## Calculated band gap and density for crystals that contain zinc

The following band gap and density of 13 crystals that contain zinc were calculated with SIESTA 5.4.2 at the LDA level.

\begin{tabular}{lrr}
\hline
crystal & band gap (eV) & density (g/cm³) \\
\hline
Mg2ZnC3N6 (C2/m) & 2.750 & 3.1 \\
Zn3SeS2 (Cc) & 1.972 & 4.7 \\
Mg7ZnTe2Se6 (Amm2) & 1.817 & 3.7 \\
ZnBeS2 (P-6m2) & 1.799 & 3.4 \\
MgZn2CdO4 (P3m1) & 0.309 & 5.5 \\
HgZnTe2 (P-4m2) & 0.177 & 7.0 \\
ZrZn2 (cubic Laves) & 0.000 & 8.0 \\
ZnCdSn2O4 (P4/mmm) & 0.000 & 7.4 \\
ZnAu2Sn2Pb (R3m) & 0.000 & 10.8 \\
ZnPbSe2 (I4/mcm) & 0.000 & 7.9 \\
ZnGa2 (fluorite) & 0.000 & 6.5 \\
MgZn3S4 (Pm-3m) & 0.000 & 4.5 \\
Mg2ZnTeSe2 (Immm) & 0.000 & 5.2 \\
\hline
\end{tabular}

Among these crystals, the highest density belongs to ZnAu2Sn2Pb and the lowest density to Mg2ZnC3N6. In general, the band gap is smaller where the density is higher. The tendency does not hold for HgZnTe2 and MgZn3S4. With a higher density (7.0 g/cm³ against 4.5 g/cm³), HgZnTe2 still has a larger band gap (0.177 eV against 0.000 eV). The 5 crystals that contain magnesium have a mean density of 4.4 g/cm³, the others one of 7.0 g/cm³.